Crystals that contain oxygen: band gap and maximum atomic spin moment

Calculations with rev-vdW-DF2+U, run in VASP, supplied the band gap and maximum atomic spin moment of the 8 crystals that contain oxygen collected in the table below. The geometry of each crystal came from an earlier relaxation with PBE, a method other than the one used for the values here. The mean atomic mass listed in the table is not a result of the calculations. It follows directly from the chemical formula.

```
crystal	structure	mean atomic mass (u)	band gap (eV)	max. spin moment of an atom (μB)
TiV3O8	Cmmm	27.4	0.000	1.200
NbV3O8	Cmmm	31.1	0.000	1.454
TaV3O8	Cmmm	38.5	0.000	1.465
Sc2FeNiO6	R3	30.0	0.000	3.956
Sc2MnFeO6	R3	29.7	0.000	4.205
Sc2FeCoO6	R3	30.1	1.486	4.230
Sc2CrFeO6	R3	29.4	1.976	4.273
Ba2TaFeO6	P4/mmm	60.7	0.220	4.282
```

Of all the crystals listed, Ba2TaFeO6 has the largest maximum atomic spin moment, namely 4.282 μB, and TiV3O8 the smallest, namely 1.200 μB. Broadly speaking, a larger maximum atomic spin moment goes hand in hand with a larger band gap in this table. Not every crystal follows suit. Although Ba2TaFeO6 exceeds Sc2FeCoO6 in maximum atomic spin moment, with 4.282 μB against 4.230 μB, its band gap of 0.220 eV is smaller than that of Sc2FeCoO6, which is 1.486 eV. The 3 crystals in the table that contain vanadium have a mean maximum atomic spin moment of 1.373 μB, compared with 4.189 μB for the rest. Close as Sc2FeCoO6 and Ba2TaFeO6 are in maximum atomic spin moment (4.230 μB and 4.282 μB), they stand well apart in band gap: 1.486 eV for Sc2FeCoO6, 0.220 eV for Ba2TaFeO6.